For 19 crystals that contain sulfur, the densities were computed with SevenNet-l3i5. The program used was SevenNet. The table summarises the results. We should point out that the mean atomic mass is simply obtained from the formula and was not calculated.

| crystal | structure | density (g/cm³) | mean atomic mass (u) |
|---|---|---|---|
| Mg3Zn4Se4S3 | Imm2 | 3.78 | 53 |
| GaCuS2 | P3m1 | 4.25 | 49 |
| Li2Nb2S3O3 | R3 | 3.75 | 34 |
| FeAsS | P2_1/c | 6.23 | 54 |
| OsSbS | P2_1/c | 10.02 | 115 |
| Li2S | antifluorite | 1.63 | 15 |
| CoSbS | Pmn2_1 | 6.84 | 71 |
| ZrSnS3 | R3m | 3.81 | 61 |
| BaSO3 | Pnma | 4.21 | 43 |
| Na3AgS2 | Ibam | 2.81 | 40 |
| Li3VTe3S | R3m | 3.38 | 61 |
| Sr2Cu2SeSF2 | P4mm | 5.23 | 56 |
| LiVGaS4 | Imma | 3.24 | 37 |
| Al2GaInS5O | P1 | 3.51 | 41 |
| Zr2Pb2Se5S | Amm2 | 5.57 | 102 |
| Mg4MnS5 | P3m1 | 2.27 | 31 |
| SrCaPb2S6 | I-42m | 4.35 | 73 |
| Zr3HfS8 | P1 | 4.84 | 59 |
| Zn2Hg2SeS3 | P3m1 | 6.02 | 88 |

The table suggests a connection between density and mean atomic mass. Crystals with a higher density usually show a higher mean atomic mass as well. The trend does not hold for GaCuS2 and Li3VTe3S. Although the density of GaCuS2 is higher (4.25 g/cm³ compared with 3.38 g/cm³), its mean atomic mass of 49 u is lower than the 61 u of Li3VTe3S. Why is Li3VTe3S less dense than GaCuS2 when its atoms are heavier? Its atoms take up more room (29.9 Å³ against 19.3 Å³), and since density is the mean atomic mass divided by the volume per atom, this is enough to give Li3VTe3S the lower density. FeAsS and SrCaPb2S6 likewise do not follow the pattern. Of the two, FeAsS has the higher density (6.23 g/cm³, compared with 4.35 g/cm³ for SrCaPb2S6). Its mean atomic mass, however, is lower, with 54 u for FeAsS and 73 u for SrCaPb2S6. SrCaPb2S6 is less dense than FeAsS even though its atoms are heavier. The reason is that they take up more room, with a volume per atom of 28.0 Å³ against 14.5 Å³. Density is the mean atomic mass divided by the volume per atom, so the larger volume more than offsets the heavier atoms.